Here we have 8 crystals of space group Amm2 that contain phosphorus. For each one, the density, formation energy, band gap and volume per atom were calculated with PBE+D3(BJ) in CP2K.

| crystal | density (g/cm³) | formation energy (eV/atom) | band gap (eV) | volume per atom (Å³) |
|---|---|---|---|---|
| SrCa3Zn2P4 | 2.956 | -0.8221 | 0.3 | 25.98 |
| Al4AsP3 | 2.739 | -0.5586 | 1.4 | 20.90 |
| Ga3InAs2P2 | 4.827 | -0.3057 | 0.4 | 23.04 |
| GaIn3P4 | 4.586 | -0.2327 | 0.5 | 24.35 |
| In4AsP3 | 4.909 | -0.1902 | 0.2 | 26.52 |
| Li4SiSnP4 | 2.849 | -0.1824 | 0.0 | 17.40 |
| GaIn3Sb2P2 | 5.180 | -0.0878 | 0.0 | 28.84 |
| GaB5P3N3 | 2.743 | -0.0569 | 0.0 | 13.05 |

GaIn3Sb2P2 has the largest volume per atom here, 28.84 Å³. GaB5P3N3 has the smallest, 13.05 Å³. The volume per atom and the density tend to move together. A larger volume per atom usually comes with a higher density. There can be exceptions. Not every pair follows this. For SrCa3Zn2P4, the volume per atom is 25.98 Å³, above the 23.04 Å³ of Ga3InAs2P2. But the density of SrCa3Zn2P4 is 2.956 g/cm³, which is lower than the 4.827 g/cm³ of Ga3InAs2P2. Density equals mean atomic mass over volume per atom. If the mass is in u and the volume in Å³, the factor 1.6605 converts the ratio to g/cm³. Group the crystals. The 4 that contain indium have a mean volume per atom of 25.69 Å³. The remaining ones have a mean of 19.33 Å³.